**Table of work function, density of states near the Fermi level and maximum atomic spin moment for films with (111) faces**

The following 12 films with (111) faces are shown with work function, density of states near the Fermi level and maximum atomic spin moment. The calculations used PBE and were run in Quantum ESPRESSO 7.5.

| crystal | crystal structure | film | work function (eV) | DOS within 0.2 eV of the Fermi level (states/eV per atom) | max. spin moment of an atom (μB) |
|---|---|---|---|---|---|
| TiBe3B2(111) | – | 11 Å, Ti at the surface | 3.8 | 0.401 | 0.378 |
| GaNi3(111) | Cu3Au type | 4.1 Å | 4.8 | 1.314 | 0.427 |
| Ni3Cu3Pd2(111) | – | 8 Å, Cu at the surface | 4.9 | 1.248 | 0.684 |
| Ni2Au3(111) | – | 12 Å, Ni at the surface | 4.8 | 1.527 | 0.758 |
| Ni3Pd(111) | Cu3Au type | 4.2 Å | 5.0 | 1.885 | 0.812 |
| Ni3Pt(111) | Cu3Au type | 8.4 Å | 5.2 | 1.667 | 0.844 |
| Co(111) | fcc | 8.1 Å | 5.0 | 0.814 | 1.827 |
| Co3Ni3Pd2(111) | – | 8 Å, Co at the surface | 5.0 | 1.283 | 1.987 |
| Fe2Ag(111) | – | 7 Å, Fe at the surface | 4.3 | 1.645 | 3.172 |
| FePd3(111) | Cu3Au type | 4.5 Å | 5.0 | 1.028 | 3.361 |
| MnNi3(111) | Cu3Au type | 4.1 Å | 4.7 | 1.124 | 3.597 |
| MnPt3(111) | Cu3Au type | 11.3 Å | 5.2 | 0.905 | 4.013 |

Sorting these crystals by maximum atomic spin moment gives no clear order in density of states near the Fermi level. The density of states near the Fermi level ranges from 0.401 states/eV per atom for TiBe3B2(111) to 1.885 states/eV per atom for Ni3Pd(111).